Computed gap between filled and empty levels and substitution energy of selected point defects in crystals that contain oxygen

Values of gap between filled and empty levels and substitution energy were computed with BEEF-vdW in VASP for 8 point defects in crystals that contain oxygen. They are listed below.

```json
[
  {"crystal": "Y2Si2O7", "crystal structure": "C2/m", "defect": "Sc-doped, cell of 33 atoms", "gap between filled and empty levels (eV)": 4.77, "substitution energy (eV)": 0.514},
  {"crystal": "SiO2", "crystal structure": "P3_221", "defect": "Cd-doped, cell of 54 atoms", "gap between filled and empty levels (eV)": 0.10, "substitution energy (eV)": 10.544},
  {"crystal": "SrTiO3", "crystal structure": "I4/mcm", "defect": "Pb-doped, cell of 40 atoms", "gap between filled and empty levels (eV)": 1.95, "substitution energy (eV)": 7.943},
  {"crystal": "GaInO3", "crystal structure": "P6_3/mmc", "defect": "Ni-doped, cell of 40 atoms", "gap between filled and empty levels (eV)": 0.00, "substitution energy (eV)": 3.630},
  {"crystal": "TiO2", "crystal structure": "I4_1/amd", "defect": "Pd-doped, cell of 30 atoms", "gap between filled and empty levels (eV)": 1.48, "substitution energy (eV)": 9.216},
  {"crystal": "ZnO", "crystal structure": "wurtzite", "defect": "Se-doped, cell of 36 atoms", "gap between filled and empty levels (eV)": 0.45, "substitution energy (eV)": 4.459},
  {"crystal": "MgAl2O4", "crystal structure": "Cmcm", "defect": "P-doped, cell of 70 atoms", "gap between filled and empty levels (eV)": 1.18, "substitution energy (eV)": 9.274},
  {"crystal": "SrRu2O6", "crystal structure": "P-31m", "defect": "P-doped, cell of 27 atoms", "gap between filled and empty levels (eV)": 0.00, "substitution energy (eV)": 2.037}
]
```

The values show no clear connection between substitution energy and gap between filled and empty levels. The defect energies refer to neutral defects, with atoms exchanged with the pure elements.